### Values of surface energy and work function for films with (010) faces

The table lists surface energy and work function for 17 films with (010) faces. All values were calculated with PBEsol in Quantum ESPRESSO 7.5.

| crystal | crystal structure | film | surface energy (J/m²) | work function (eV) |
|---|---|---|---|---|
| Al2SbAs(010) | Cm | 5.3 Å | 0.35 | 4.158 |
| CrF2(010) | P2_1/c | 4.6 Å | 0.85 | 4.855 |
| Si4GeC(010) | Imm2 | 5.4 Å | 1.26 | 5.117 |
| ScCu(010) | Cmcm | 4.9 Å | 1.29 | 3.573 |
| NiGe(010) | Pnma | 3.5 Å | 1.49 | 4.919 |
| Nb2SnS(010) | Imm2 | 5.3 Å | 1.50 | 4.276 |
| Zr2HfCN2(010) | Imm2 | 9.1 Å | 1.66 | 2.560 |
| Pt2Si(010) | Pnma | 7.3 Å | 1.82 | 4.957 |
| Cu5Pt(010) | Cmmm | 21.5 Å | 1.91 | 4.682 |
| HfTa2Nb2C5(010) | Cm | 4.5 Å | 1.98 | 3.315 |
| HfSi(010) | Pnma | 5.6 Å | 2.07 | 3.891 |
| NbAl2Ru3(010) | Cmmm | 12.7 Å | 2.41 | 4.734 |
| TiMo2(010) | P2_1/m | 11.0 Å | 2.72 | 4.556 |
| ZrTiN2(010) | C2/m | 6.2 Å | 2.88 | 3.134 |
| TaW(010) | Cmmm | 13.7 Å | 3.01 | 4.873 |
| TiCo2MoSi2(010) | Pmc2_1 | 6.9 Å | 3.10 | 4.126 |
| Ta2VC3(010) | C2/c | 4.6 Å | 3.51 | 4.304 |

The work function ranges from 2.560 eV for Zr2HfCN2(010) to 5.117 eV for Si4GeC(010). No clear link between the work function and the surface energy appears in these data. Compare NiGe(010) and TaW(010). Their work function is almost equal: 4.919 eV and 4.873 eV. Their surface energy is not: 1.49 J/m² and 3.01 J/m².